The following table summarises calculated band gaps for 10 crystals that contain gold, obtained with G0W0@PBE in ABINIT. The geometries were taken from an earlier relaxation with PBEsol. Unlike the other columns, the mean atomic mass does not come from the calculations. It is fixed by the formula of each crystal.

| crystal | band gap (eV) | mean atomic mass (u) |
|---|---|---|
| Cs2CuAuO2 (C2/m) | 1.851 | 93.1 |
| CsAuSe (Cmcm) | 2.735 | 136.3 |
| Rb2CuAuO2 (C2/m) | 1.980 | 77.2 |
| LiAuH2S2 (Pm) | 1.644 | 45.0 |
| KAuS (Cmcm) | 3.213 | 89.4 |
| CsAuO (Cmcm) | 2.258 | 115.3 |
| CuAuO (Cmme) | 0.561 | 92.2 |
| RbAu3Se2 (P-3m1) | 1.457 | 139.1 |
| RbAu3PI (P3m1) | 0.306 | 139.0 |
| RbAuSe (Cmcm) | 2.810 | 120.5 |

Of the crystals listed, KAuS has the largest band gap (3.213 eV), while the smallest band gap belongs to RbAu3PI (0.306 eV). Comparing the band gap with the mean atomic mass across the table reveals no clear trend.